Computed defect formation energy and gap between filled and empty levels of selected selenium vacancies in crystals that contain selenium

Calculations with LDA in GPAW 26.7.0 provide the defect formation energy and gap between filled and empty levels of the 10 selenium vacancies in crystals that contain selenium compiled below.

| crystal | crystal structure | defect | defect formation energy (eV) | gap between filled and empty levels (eV) |
|---|---|---|---|---|
| ScBiTeSeS | – | Se vacancy (next to 2 Bi and 1 Sc), sheet, cell of 19 atoms | 1.9 | 0.12 |
| Mg4Se3S | R3m | Se vacancy (site 2 of 3), cell of 31 atoms | 4.0 | 1.42 |
| NbSe2 | – | Se vacancy, sheet, cell of 35 atoms | 1.9 | 0.00 |
| Pb4Te3Se | R-3m | Se vacancy, cell of 31 atoms | 2.3 | 0.00 |
| Sb4Te3Se3 | Cm | Se vacancy (site 3 of 3), cell of 29 atoms | 1.9 | 0.00 |
| K2Se | antifluorite | Se vacancy, cell of 23 atoms | 3.9 | 0.59 |
| Hg2SeS | P-4m2 | Se vacancy, cell of 31 atoms | 2.1 | 0.47 |
| LiAlSe2 | R-3m | Se vacancy, cell of 27 atoms | 3.4 | 1.10 |
| ZnGa2Se2S2 | Cmm2 | Se vacancy, cell of 27 atoms | 2.4 | 1.18 |
| Se | P3_121 | Se vacancy, cell of 26 atoms | 1.2 | 0.00 |

The data show a tendency for the defect formation energy to be higher in crystals whose gap between filled and empty levels is larger. The tendency does not hold for the Se vacancy in ScBiTeSeS relative to the Se vacancy in Pb4Te3Se: with 0.12 eV against 0.00 eV, the Se vacancy in ScBiTeSeS has the larger gap between filled and empty levels, but its defect formation energy of 1.9 eV is lower than that of the Se vacancy in Pb4Te3Se, 2.3 eV. A mean gap between filled and empty levels of 0.04 eV is found for the 3 crystals that contain tellurium, against 0.68 eV for the rest.